**Lattice parameter a and Young's modulus of crystals with the rock-salt structure**

The table below lists the lattice parameter a and Young's modulus of 7 crystals with the rock-salt structure, as calculated with MACE-MPA-0 in MACE.

| crystal | a (Å) | Young's modulus (GPa) |
|---|---|---|
| VN | 4.070 | 254.5 |
| InN | 4.694 | 238.5 |
| ZnS | 5.093 | 117.3 |
| CdS | 5.506 | 80.4 |
| LaSb | 6.564 | 77.9 |
| CdSe | 5.742 | 68.3 |
| HgS | 5.593 | 55.3 |

The highest Young's modulus in the table is found for VN (254.5 GPa), the lowest for HgS (55.3 GPa). A higher Young's modulus tends to go with a smaller lattice parameter a in this table. LaSb and HgS run against this tendency. Although LaSb has the higher Young's modulus (77.9 GPa, compared with 55.3 GPa for HgS), its lattice parameter a of 6.564 Å is larger than the 5.593 Å of HgS.